**Values of net spin moments per atom calculated for crystals that contain manganese**

The table lists the net spin moments per atom of 8 crystals that contain manganese, calculated with r2SCAN in VASP. Before these calculations, the geometries were relaxed with PBE+U. The mean atomic mass requires no calculation, since the formula alone fixes it.

<table>
<tr><th>crystal</th><th>structure</th><th>net moment per atom (μB)</th><th>mean atomic mass (u)</th></tr>
<tr><td>Li4Mn3Cr3O12</td><td>F222</td><td>0.86</td><td>24.57</td></tr>
<tr><td>MnFeAuO4</td><td>Pnma</td><td>1.14</td><td>53.11</td></tr>
<tr><td>RbLiMnO2</td><td>C2/m</td><td>0.00</td><td>35.87</td></tr>
<tr><td>Y3Mn4BiO14</td><td>R-3m</td><td>0.55</td><td>41.79</td></tr>
<tr><td>Sr3TaMnO7</td><td>Aea2</td><td>0.33</td><td>50.90</td></tr>
<tr><td>V3Mn2O8</td><td>P6_3mc</td><td>1.00</td><td>30.05</td></tr>
<tr><td>Ca2Mn2CuO5</td><td>Cmmm</td><td>0.00</td><td>33.36</td></tr>
<tr><td>NaMn2CoO6</td><td>C2/m</td><td>0.60</td><td>28.78</td></tr>
</table>

No consistent trend links the mean atomic mass to the net spin moment per atom here.